Table of surface energy and mean nearest-neighbour distance for films with (100) faces

Listed here are surface energy and mean nearest-neighbour distance for 11 films with (100) faces. They were obtained from calculations with LAMMPS 22 Jul 2025 at the EAM level.

<table>
<tr><th>crystal</th><th>crystal structure</th><th>film</th><th>surface energy (J/m²)</th><th>mean nearest-neighbour distance (Å)</th></tr>
<tr><td>WMo(100)</td><td>Cmmm</td><td>11.0 Å</td><td>2.8</td><td>2.73</td></tr>
<tr><td>TiW2(100)</td><td>Fmmm</td><td>4.8 Å</td><td>2.5</td><td>2.71</td></tr>
<tr><td>AlAg8(100)</td><td>I4/mmm</td><td>4.3 Å</td><td>1.1</td><td>2.79</td></tr>
<tr><td>PdPt(100)</td><td>P4/nmm</td><td>6.9 Å</td><td>2.1</td><td>2.66</td></tr>
<tr><td>MgPb(100)</td><td>C2/m</td><td>16.4 Å</td><td>0.4</td><td>3.25</td></tr>
<tr><td>Au(100)</td><td>I4/mmm</td><td>15.2 Å</td><td>1.5</td><td>2.75</td></tr>
<tr><td>Ag(100)</td><td>C2/m</td><td>8.8 Å</td><td>1.1</td><td>2.82</td></tr>
<tr><td>Fe3Ni2Pt(100)</td><td>Cmmm</td><td>7.3 Å</td><td>2.1</td><td>2.49</td></tr>
<tr><td>FeCo(100)</td><td>Cmmm</td><td>8.3 Å</td><td>2.0</td><td>2.43</td></tr>
<tr><td>Al3Ag(100)</td><td>C2/m</td><td>4.8 Å</td><td>1.0</td><td>2.79</td></tr>
<tr><td>TaMo(100)</td><td>Cmmm</td><td>9.7 Å</td><td>2.5</td><td>2.74</td></tr>
</table>

The largest mean nearest-neighbour distance in the table belongs to MgPb(100) (3.25 Å), the smallest to FeCo(100) (2.43 Å). The mean nearest-neighbour distance and the surface energy broadly move in opposite directions: a larger mean nearest-neighbour distance usually comes with a lower surface energy. A counterexample is WMo(100) against FeCo(100): its mean nearest-neighbour distance is larger (2.73 Å against 2.43 Å), but its surface energy of 2.8 J/m² is higher than the 2.0 J/m² of FeCo(100). A further exception is TiW2(100). Its mean nearest-neighbour distance is larger than that of Fe3Ni2Pt(100) (2.71 Å against 2.49 Å), yet its surface energy is higher (2.5 J/m² against 2.1 J/m²). A similar mean nearest-neighbour distance does not imply a similar surface energy: WMo(100) and Au(100) have mean nearest-neighbour distances of 2.73 Å and 2.75 Å, but surface energies of 2.8 J/m² and 1.5 J/m².